The table lists the calculated ionisation energy, band gap and electron affinity of 9 sheets that contain lead. All values were obtained with PBE0@PBE in GPAW. The structures used here were obtained from a previous relaxation with rev-vdW-DF2.

| crystal | form | ionisation energy (eV) | band gap (eV) | electron affinity (eV) |
|---|---|---|---|---|
| PbBr2 | 2 layers | 7.9 | 4.2 | 3.68 |
| SnPbBr4 | single layer | 7.4 | 3.8 | 3.61 |
| SnPbO2 | 4 layers | 5.5 | 2.1 | 3.42 |
| Pb2TeSe | single layer | 4.9 | 1.8 | 3.10 |
| PbSe | single layer | 5.2 | 2.6 | 2.64 |
| PbO | 3 layers | 5.2 | 3.2 | 2.05 |
| MgPbO2 | 2 layers | 5.2 | 3.3 | 1.92 |
| PbHClO | single layer | 7.0 | 5.1 | 1.91 |
| PbSeO3 | single layer | 7.2 | 5.6 | 1.59 |

The ionisation energy ranges from 4.9 eV for Pb2TeSe to 7.9 eV for PbBr2. In general, a higher ionisation energy is accompanied by a larger band gap. An exception to this trend is PbBr2: its ionisation energy is higher than that of PbSeO3 (7.9 eV vs 7.2 eV), yet its band gap is smaller (4.2 eV vs 5.6 eV). SnPbBr4 and PbHClO constitute a further exception. The ionisation energy of SnPbBr4 (7.4 eV) is higher than that of PbHClO (7.0 eV), but its band gap (3.8 eV) is smaller than that of PbHClO (5.1 eV).